# Crystals of space group P4/mmm that contain lead: elastic constant C44 and transverse speed of sound

Each row is one of 14 crystals of space group P4/mmm that contain lead. The columns hold elastic constant C44 and transverse speed of sound. The values come from MACE-MPA-0 calculations run in MACE 0.3.16.

\begin{tabular}{lrr}
\hline
crystal & C44 (GPa) & transverse speed of sound (km/s) \\
\hline
ZrAl2PbO6 & 125 & 4.0 \\
Ti2SnPbO6 & 88 & 3.5 \\
NbAlPb2O6 & 98 & 3.3 \\
Sr2GePbO6 & 62 & 3.3 \\
Ba2Hf3PbO9 & 83 & 3.2 \\
ScPb2SbO6 & 78 & 3.1 \\
Ba3ZrPb2O9 & 54 & 2.9 \\
SrNb2PbO6 & 38 & 2.9 \\
CaNb2PbO6 & 28 & 2.8 \\
BaNb2PbO6 & 41 & 2.8 \\
YPbPS & 23 & 2.4 \\
YPbPSe & 21 & 2.2 \\
Sc2CoPb & 24 & 2.0 \\
Cs2SnPbCl6 & 7 & 1.7 \\
\hline
\end{tabular}

- The transverse speed of sound ranges from 1.7 km/s for Cs2SnPbCl6 to 4.0 km/s for ZrAl2PbO6.
- Where the transverse speed of sound is higher, the elastic constant C44 is usually higher too.
- Sr2GePbO6 and Ba2Hf3PbO9 run against this tendency. The transverse speed of sound of Sr2GePbO6 is higher, at 3.3 km/s against 3.2 km/s. Yet its elastic constant C44 is lower, at 62 GPa against 83 GPa.
- For the 10 crystals that contain oxygen, the transverse speed of sound averages 3.2 km/s. For all others it averages 2.1 km/s.